# Minimum direct gap and effective electron mass of crystals that contain aluminium

Let's start with the table. It has 8 crystals that contain aluminium, and the minimum direct gap and effective electron mass for each come from calculations with PBE+D3(BJ) in CP2K. We took the structures as relaxed with PBE and then ran the calculations on them.

```json
[
  {"crystal": "AlGaCu2Te4", "structure": "I-4", "minimum direct gap (eV)": 0.397, "electron mass (mₑ)": 0.05},
  {"crystal": "Al8GaInSb10", "structure": "Cm", "minimum direct gap (eV)": 0.760, "electron mass (mₑ)": 0.07},
  {"crystal": "Al5BP6", "structure": "Cm", "minimum direct gap (eV)": 1.218, "electron mass (mₑ)": 0.40},
  {"crystal": "AlGa6InP8", "structure": "Pm", "minimum direct gap (eV)": 1.284, "electron mass (mₑ)": 0.12},
  {"crystal": "Al3Ga2AsP4", "structure": "R3m", "minimum direct gap (eV)": 1.334, "electron mass (mₑ)": 0.36},
  {"crystal": "AlGa5N6", "structure": "Cm", "minimum direct gap (eV)": 2.053, "electron mass (mₑ)": 0.19},
  {"crystal": "AlB2N3", "structure": "Imm2", "minimum direct gap (eV)": 3.318, "electron mass (mₑ)": 0.41},
  {"crystal": "LaLuAl2O6", "structure": "Pmma", "minimum direct gap (eV)": 4.285, "electron mass (mₑ)": 0.70}
]
```

Among these crystals, LaLuAl2O6 has the largest minimum direct gap, 4.285 eV, while AlGaCu2Te4 has the smallest, 0.397 eV. If you sort by effective electron mass, you'll see that the minimum direct gap mostly goes up along with it, so a larger effective electron mass tends to come with a larger minimum direct gap. Not every crystal fits, though. Al5BP6 has an effective electron mass of 0.40 mₑ against 0.19 mₑ for AlGa5N6, but its minimum direct gap, at 1.218 eV, is smaller than the 2.053 eV of AlGa5N6. For the minimum direct gap, the 5 crystals that contain gallium give a mean of 1.166 eV, and all the others a mean of 2.940 eV.